# A data brief on crystals that contain gallium: density, minimum direct gap and mean nearest-neighbour distance

The density, minimum direct gap and mean nearest-neighbour distance shown for the following 11 crystals that contain gallium were obtained by calculation, with r2SCAN as the method and VASP as the code.

| crystal | density (g/cm³) | minimum direct gap (eV) | mean nearest-neighbour distance (Å) |
|---|---|---|---|
| GaGe2SbTe5 (Cm) | 5.712 | 0.465 | 2.722 |
| Al3GaSb4 (Amm2) | 4.502 | 0.813 | 2.670 |
| Ga2InAs3 (Imm2) | 5.399 | 0.496 | 2.481 |
| Ga3Sb2P (Imm2) | 5.215 | 0.495 | 2.464 |
| Ga2CuAuSe4 (I-4) | 6.418 | 0.150 | 2.446 |
| Ga4BiP3 (P-43m) | 5.297 | 0.305 | 2.433 |
| Ga4InP5 (I-4m2) | 4.282 | 1.739 | 2.385 |
| GaBSbP (R3m) | 5.029 | 1.415 | 2.145 |
| GaIn5N6 (Amm2) | 7.063 | 0.482 | 2.100 |
| Sc3GaN4 (Pm) | 4.185 | 1.812 | 2.067 |
| Sc3Al3Ga2N8 (P3m1) | 3.988 | 3.180 | 1.952 |

On the whole, the minimum direct gap and the density move in opposite directions: a larger minimum direct gap mostly goes with a lower density. The trend does not hold for GaIn5N6 and Ga4BiP3. Although GaIn5N6 has a larger minimum direct gap (0.482 eV versus 0.305 eV), its density is higher, at 7.063 g/cm³ compared with 5.297 g/cm³. Taking only the 3 crystals that contain nitrogen, the minimum direct gap averages 1.825 eV. The remaining crystals average 0.735 eV. Not all of these crystals have necessarily been made. Calculations like these cannot tell, and some exist only on paper.